Crystals of three elements: calculated Debye temperature and Young's modulus

Below are 12 crystals of three elements with their Debye temperature and Young's modulus, as calculated using the unnamed code with r2SCAN.

| crystal | elastic Debye temperature (K) | Young's modulus (GPa) |
|---|---|---|
| Cs3RbF4 (Pm-3m) | 178 | 29.4 |
| Hg4Se3S (Cm) | 144 | 36.9 |
| CdSn4Se5 (I4/m) | 219 | 61.1 |
| In2SbP (P-4m2) | 241 | 68.8 |
| Y3ScCu4 (Im-3m) | 308 | 96.4 |
| TiAlAg (P3m1) | 354 | 118.1 |
| ZnGeP2 (P-4m2) | 442 | 135.9 |
| TiAlIr (I4mm) | 395 | 220.4 |
| AgPO3 (Fd-3m) | 627 | 270.5 |
| ZrMoN (P3m1) | 520 | 290.1 |
| W2MoO9 (Cmmm) | 616 | 294.9 |
| ZrTiC2 (P-3m1) | 789 | 416.8 |

As a general tendency, a higher Debye temperature goes with a higher Young's modulus in this table. One exception: Cs3RbF4 has the higher Debye temperature (178 K against 144 K for Hg4Se3S), yet its Young's modulus (29.4 GPa) is lower than that of Hg4Se3S (36.9 GPa). At the top of the Debye temperature range sits ZrTiC2 with 789 K. At the bottom is Hg4Se3S with 144 K.